The values below are calculated, not measured. They give the density and electronic permittivity of 6 crystals that contain tin, from PBEsol runs in VASP 6.6.1. The mean atomic mass is not a calculated result. It follows from the formula.

```json
[
  {"crystal": "Sr2TiSnO6 (P4/mmm)", "density (g/cm³)": 5.8, "mean atomic mass (u)": 43.78, "electronic relative permittivity": 5.05},
  {"crystal": "SrCaSn2O6 (P4/mmm)", "density (g/cm³)": 5.8, "mean atomic mass (u)": 46.11, "electronic relative permittivity": 4.23},
  {"crystal": "GeSn3O8 (C222)", "density (g/cm³)": 6.0, "mean atomic mass (u)": 46.40, "electronic relative permittivity": 4.21},
  {"crystal": "SnO2 (P3_121)", "density (g/cm³)": 5.1, "mean atomic mass (u)": 50.24, "electronic relative permittivity": 3.96},
  {"crystal": "Ba2TiSnO6 (Fm-3m)", "density (g/cm³)": 6.7, "mean atomic mass (u)": 53.72, "electronic relative permittivity": 5.31},
  {"crystal": "TaIrSn (half-Heusler)", "density (g/cm³)": 13.9, "mean atomic mass (u)": 163.96, "electronic relative permittivity": 18.43}
]
```

- The table shows a trend. When the density is higher, the electronic permittivity is mostly higher too.
- Compare GeSn3O8 and Sr2TiSnO6: density 6.0 g/cm³ and 5.8 g/cm³, electronic permittivity 4.21 and 5.05. Here the crystal with the higher density has the lower electronic permittivity, against the trend.
- TaIrSn has the highest density in the table, 13.9 g/cm³. SnO2 has the lowest, 5.1 g/cm³.

The calculations say nothing about whether each crystal can be made. Some of them exist only on paper.